Table of effective electron masses: crystals of space group P3m1

The following 18 crystals of space group P3m1 were calculated with GLLB-SC in GPAW, and the table reports their effective electron masses. All calculations start from structures relaxed with PBE. Of the quantities listed, the mean atomic mass is the one determined by the formula and not by the calculations.

```json
[
  {"crystal": "TiSi5C6", "mean atomic mass (u)": 22, "electron mass (mₑ)": 0.64},
  {"crystal": "ZrSi5C6", "mean atomic mass (u)": 25, "electron mass (mₑ)": 0.45},
  {"crystal": "Si4SnC5", "mean atomic mass (u)": 29, "electron mass (mₑ)": 0.38},
  {"crystal": "ZnSiN2", "mean atomic mass (u)": 30, "electron mass (mₑ)": 0.26},
  {"crystal": "GaAlN2", "mean atomic mass (u)": 31, "electron mass (mₑ)": 0.25},
  {"crystal": "MgGeN2", "mean atomic mass (u)": 31, "electron mass (mₑ)": 0.17},
  {"crystal": "HfSi5C6", "mean atomic mass (u)": 33, "electron mass (mₑ)": 1.56},
  {"crystal": "MgZn2O3", "mean atomic mass (u)": 34, "electron mass (mₑ)": 0.32},
  {"crystal": "ScGaN2", "mean atomic mass (u)": 36, "electron mass (mₑ)": 0.23},
  {"crystal": "Be3HgS4", "mean atomic mass (u)": 44, "electron mass (mₑ)": 0.42},
  {"crystal": "ScGaIn2N4", "mean atomic mass (u)": 50, "electron mass (mₑ)": 0.18},
  {"crystal": "CdZnS2", "mean atomic mass (u)": 60, "electron mass (mₑ)": 0.18},
  {"crystal": "Ga3As2P", "mean atomic mass (u)": 65, "electron mass (mₑ)": 0.09},
  {"crystal": "AlGa5As6", "mean atomic mass (u)": 69, "electron mass (mₑ)": 0.04},
  {"crystal": "Zn2TeSe", "mean atomic mass (u)": 84, "electron mass (mₑ)": 0.11},
  {"crystal": "Cd2HgSeS2", "mean atomic mass (u)": 95, "electron mass (mₑ)": 0.09},
  {"crystal": "ZnBeCdTe3", "mean atomic mass (u)": 95, "electron mass (mₑ)": 0.12},
  {"crystal": "Cd5PbSe6", "mean atomic mass (u)": 104, "electron mass (mₑ)": 0.20}
]
```

Crystals with a larger effective electron mass tend to have a lower mean atomic mass, although the trend is not without exceptions. The trend does not hold for Cd5PbSe6 and Ga3As2P. Although the effective electron mass of Cd5PbSe6 is larger (0.20 mₑ compared with 0.09 mₑ), its mean atomic mass of 104 u is higher than the 65 u of Ga3As2P. The effective electron masses range from 0.04 mₑ for AlGa5As6 to 1.56 mₑ for HfSi5C6.